## Calculated density of states near the Fermi level and maximum shift of a host atom of carbon interstitials in crystals that contain carbon

We calculate the density of states near the Fermi level and maximum shift of a host atom of 14 carbon interstitials in crystals that contain carbon with PBEsol in the unnamed code, and the following table reports the results.

```
crystal    crystal structure                                                                     defect  DOS within 0.4 eV of the Fermi level (states/eV per atom)  max. shift of a host atom (Å)
HfTiCN                  R-3m                                           C interstitial, cell of 33 atoms                                                       0.31                           0.67
Zr2W2C3                  R3m                                           C interstitial, cell of 29 atoms                                                       0.35                           0.12
Zr3C2                   R-3c                                           C interstitial, cell of 31 atoms                                                       0.50                           0.12
TaNb3V2C6               C2/m                                           C interstitial, cell of 37 atoms                                                       0.41                           0.52
LuYB4C4                 P4/m                                           C interstitial, cell of 41 atoms                                                       0.15                           0.75
Si4GeC3                 Amm2                                           C interstitial, cell of 49 atoms                                                       0.06                           0.91
Nb10Si6C               P-31m                                           C interstitial, cell of 35 atoms                                                       0.48                           0.12
TiC                     R-3m    C interstitial, +3% biaxial strain in the (111) plane, cell of 33 atoms                                                       0.20                           0.43
Hf2TiC3               I4/mmm                                           C interstitial, cell of 31 atoms                                                       0.19                           0.35
YC6                 P6_3/mmc                                           C interstitial, cell of 43 atoms                                                       0.20                           0.87
Ti4TaC4                 I4/m                                           C interstitial, cell of 37 atoms                                                       0.30                           0.08
Ti6Ga2C               P4/mmm                                           C interstitial, cell of 37 atoms                                                       0.88                           0.15
LuRu3C                  Cmmm  C interstitial, +2.4% biaxial strain in the (110) plane, cell of 31 atoms                                                       0.53                           0.22
Si5C3                   P3m1                                           C interstitial, cell of 33 atoms                                                       0.14                           0.96
```

For the maximum shift of a host atom, the C interstitial in Si5C3 marks the upper end of the table at 0.96 Å, and the C interstitial in Ti4TaC4 marks the lower end at 0.08 Å. Crystals with a higher density of states near the Fermi level mostly have a smaller maximum shift of a host atom. The C interstitial in LuRu3C and the C interstitial in Ti4TaC4 depart from the trend. With a density of states near the Fermi level of 0.53 states/eV per atom, the C interstitial in LuRu3C exceeds the C interstitial in Ti4TaC4 (0.30 states/eV per atom), yet the maximum shift of a host atom of the C interstitial in LuRu3C, 0.22 Å, is larger than that of the C interstitial in Ti4TaC4, 0.08 Å. Another exception involves the C interstitial in HfTiCN and the C interstitial in Hf2TiC3. Although the C interstitial in HfTiCN has the higher density of states near the Fermi level of the two, 0.31 states/eV per atom compared with 0.19 states/eV per atom, its maximum shift of a host atom (0.67 Å) is larger than that of the C interstitial in Hf2TiC3 (0.35 Å).